The following table covers 9 films that contain magnesium and gives their band gap, ionisation energy, mean nearest-neighbour distance and electron affinity as calculated with PBE in VASP 6.6.1.

| crystal | crystal structure | film | band gap (eV) | ionisation energy (eV) | mean nearest-neighbour distance (Å) | electron affinity (eV) |
|---|---|---|---|---|---|---|
| Mg2Pb(110) | antifluorite | 4.9 Å | 0.26 | 3.644 | 2.9866 | 3.39 |
| CaMg2Sb2(0001) | P-3m1 | 22.7 Å | 1.06 | 3.900 | 2.9240 | 2.84 |
| MgSiN2(11-20) | P3m1 | 9.3 Å | 1.68 | 4.697 | 1.7746 | 3.02 |
| MgHgS2(11-20) | R3m | 8.3 Å | 1.71 | 6.117 | 2.4418 | 4.41 |
| Mg3Zn3Se5S(010) | Cm | 12.3 Å | 2.13 | 5.997 | 2.4530 | 3.87 |
| Mg2Zn2HgTe5(11-20) | R3m | 4.5 Å | 2.13 | 5.554 | 2.6683 | 3.42 |
| MgZnTe2(110) | Pmc2_1 | 3.9 Å | 2.44 | 5.610 | 2.6433 | 3.17 |
| MgTaNbO6(100) | P4_2nm | 9.5 Å | 2.88 | 7.931 | 1.9216 | 5.05 |
| MgC2(001) | I4/mmm | 5.6 Å | 3.20 | 6.824 | 1.5760 | 3.63 |

The mean nearest-neighbour distance and the ionisation energy mostly move in opposite directions across the table. The trend fails for Mg3Zn3Se5S(010) against MgSiN2(11-20): Mg3Zn3Se5S(010) leads in mean nearest-neighbour distance (2.4530 Å against 1.7746 Å), but its ionisation energy is higher (5.997 eV against 4.697 eV).